**Computed values of elastic constant C33 and volume per atom for crystals of three elements**

Calculations with SevenNet-0 in SevenNet 0.13.0 yield the elastic constant C33 and volume per atom of 9 crystals of three elements, which the table collects.

| crystal | structure | C33 (GPa) | volume per atom (Å³) |
|---|---|---|---|
| YAlO3 | P3m1 | 33.7 | 12.85 |
| GaInBi2 | P4/mmm | 45.9 | 28.42 |
| Pb6TeSe5 | P3m1 | 57.9 | 38.59 |
| MgSnAs2 | R3m | 62.0 | 28.94 |
| Ca2PbH6 | P-3m1 | 70.1 | 13.36 |
| In2AsP | R3m | 80.1 | 27.90 |
| Ba3Zr2O7 | I4/mmm | 192.5 | 16.66 |
| Co6Ag5Ru3 | P3m1 | 226.0 | 14.16 |
| RhIr2Mo | P3m1 | 410.6 | 14.79 |

Knowing the elastic constant C33 of a crystal here says little about its volume per atom. No crystal here exceeds Pb6TeSe5 in volume per atom, and none falls below YAlO3.